The table lists median optical transition energy, band gap and volume per atom for 13 crystals that contain lead, calculated at the r2SCAN level with VASP.

```
crystal            structure  median optical transition energy (eV)  band gap (eV)  volume per atom (Å³)
HfSnPb2O6             P4/mmm                                  6.700           2.97                  13.8
HfPbO3      cubic perovskite                                  6.643           2.93                  13.9
PbZrO3      cubic perovskite                                  6.360           2.82                  14.3
CsPbI3                  Cmcm                                  5.085           2.77                  47.0
Ta2PbBi2O9            I4/mmm                                  6.580           2.23                  13.6
Ba3PbO4                 Amm2                                  6.951           2.23                  20.6
PbTiO3      cubic perovskite                                  5.723           1.94                  12.1
TaAlPb2O6             P4/mmm                                  6.618           1.86                  12.2
Ti2SnPbO6               I4mm                                  6.426           1.39                  13.3
MgPb2SeS2             I4/mmm                                  3.861           1.37                  24.9
Pb3Te2Se              I4/mmm                                  2.424           0.74                  33.2
Ge3PbTe4                 R3m                                  2.369           0.73                  30.9
PbSe2                   Pbcn                                  2.771           0.29                  31.4
```

A higher median optical transition energy tends to go with a larger band gap. An exception is TaAlPb2O6: its median optical transition energy is higher than that of CsPbI3 (6.618 eV against 5.085 eV), yet its band gap is smaller (1.86 eV against 2.77 eV). A further exception is Ba3PbO4: its median optical transition energy is higher than that of PbZrO3 (6.951 eV vs. 6.360 eV), yet its band gap is smaller (2.23 eV vs. 2.82 eV). A mean median optical transition energy of 6.500 eV holds for the 8 crystals that contain oxygen, compared with 3.302 eV for the others.